## Effective electron mass, minimum optical phonon frequency and band gap of crystals of space group P-43m

Below are calculated values of the effective electron mass, minimum optical phonon frequency and band gap for 11 crystals of space group P-43m, obtained with PBEsol in VASP.

\begin{tabular}{lrrr}
\hline
crystal & electron mass (mₑ) & min. optical phonon at Γ (cm⁻¹) & band gap (eV) \\
\hline
Zr3SiO8 & 2.836 & 129.89 & 3.931 \\
Li3NbS4 & 1.835 & 86.09 & 2.795 \\
Cs4TiSe4 & 1.632 & 22.82 & 2.148 \\
Ti4PdPt3Sn4 & 1.314 & 85.40 & 0.755 \\
Ti4PdPt3Si4 & 0.512 & 115.78 & 0.880 \\
Tl4SnS4 & 0.369 & 10.70 & 0.966 \\
CaLi3GaTe4 & 0.245 & 41.61 & 0.624 \\
TaAu3S4 & 0.218 & 28.11 & 0.439 \\
Mg3CdSe4 & 0.161 & 56.05 & 1.931 \\
Au4PF & 0.143 & -25.17 & 0.402 \\
In4AsP3 & 0.025 & 57.29 & 0.307 \\
\hline
\end{tabular}

The effective electron mass tends to follow the band gap, being larger for most crystals whose band gap is larger. A counterexample is Mg3CdSe4, whose band gap (1.931 eV) is larger than that of Ti4PdPt3Sn4 (0.755 eV) but whose effective electron mass (0.161 mₑ) is smaller than the value for Ti4PdPt3Sn4 (1.314 mₑ). Across the table, the effective electron mass ranges from 0.025 mₑ for In4AsP3 to 2.836 mₑ for Zr3SiO8. Where the phonon table shows a negative frequency, this denotes an imaginary frequency, so the structure cannot be considered stable in this form.